**Results for crystals that contain ruthenium: elastic constant C13 and Debye temperature**

This table gives the elastic constant C13 and Debye temperature of 13 crystals that contain ruthenium. The values are results of calculations with PET-MAD-S 1.6 in UPET.

| crystal | structure | C13 (GPa) | elastic Debye temperature (K) |
|---|---|---|---|
| NbRu2 | I4/mmm | 193.50 | 285.54 |
| TiAgRu2 | P4/mmm | 139.55 | 317.35 |
| RuSn2 | I4/mcm | 78.26 | 288.10 |
| TiAlIrRu | P4mm | 99.66 | 442.87 |
| LaCd2Ru2B | P4/mmm | 88.80 | 317.57 |
| TiTaRu2 | P4/mmm | 121.02 | 344.08 |
| Nb4Ru2CN | P-3m1 | 184.92 | 366.12 |
| TaNbRu2 | P4/mmm | 150.80 | 267.02 |
| AgIrRuMo | P3m1 | 90.53 | 319.97 |
| Cu2RuMo | P4/mmm | 147.34 | 281.67 |
| TaRuWC | P-6m2 | 203.07 | 398.12 |
| CuAgIrRu | P3m1 | 87.90 | 347.27 |
| CuPtIrRu | P3m1 | 129.91 | 350.56 |

For these crystals, the elastic constant C13 and the Debye temperature appear to be unrelated.